## Longitudinal speed of sound, Poisson's ratio and bulk modulus of crystals of space group F222

Here are 17 crystals of space group F222, and for each one we've got the longitudinal speed of sound, Poisson's ratio and bulk modulus, computed with PET-OMat-S using UPET.

```
crystal     longitudinal speed of sound (km/s)  Poisson's ratio  bulk modulus (GPa)
TiVSi4                                    8.55           0.1963                 157
TiNbSi4                                   8.03           0.2029                 157
VSiGe                                     7.08           0.2058                 154
TiTaSi4                                   6.94           0.2078                 160
ScVSi4                                    7.73           0.2098                 121
TiWSi4                                    7.10           0.2162                 179
TiVGe4                                    5.82           0.2173                 122
HfTiSi2Ge2                                5.66           0.2185                 122
HfSiGe                                    5.11           0.2226                 124
HfTiSi4                                   6.45           0.2231                 134
VMoSi2Ge2                                 6.76           0.2253                 163
TiNbGe4                                   5.69           0.2254                 125
NbMoSi2Ge2                                6.58           0.2415                 169
ZnCdP4                                    4.66           0.2419                  47
ZnCdSb4                                   2.92           0.2779                  30
Mg2ZnCd2Ni                                3.87           0.3483                  62
ZnCdBi4                                   2.12           0.3705                  27
```

The highest bulk modulus in the table belongs to TiWSi4, at 179 GPa, and the lowest to ZnCdBi4, at 27 GPa. In most cases, a crystal with a higher bulk modulus also has a higher longitudinal speed of sound. One exception is HfTiSi4 against ScVSi4: HfTiSi4 has the higher bulk modulus (134 GPa versus 121 GPa), but its longitudinal speed of sound is lower, 6.45 km/s versus 7.73 km/s. Compare NbMoSi2Ge2 with TiVSi4 as well: NbMoSi2Ge2 has a higher bulk modulus, 169 GPa against 157 GPa, and still its longitudinal speed of sound of 6.58 km/s is lower than the 8.55 km/s we get for TiVSi4. Averaged over the 4 crystals that contain cadmium, bulk modulus comes to 42 GPa. For all the others it's 145 GPa. The calculations say nothing about whether each of these crystals can be made, and some of them exist only on paper.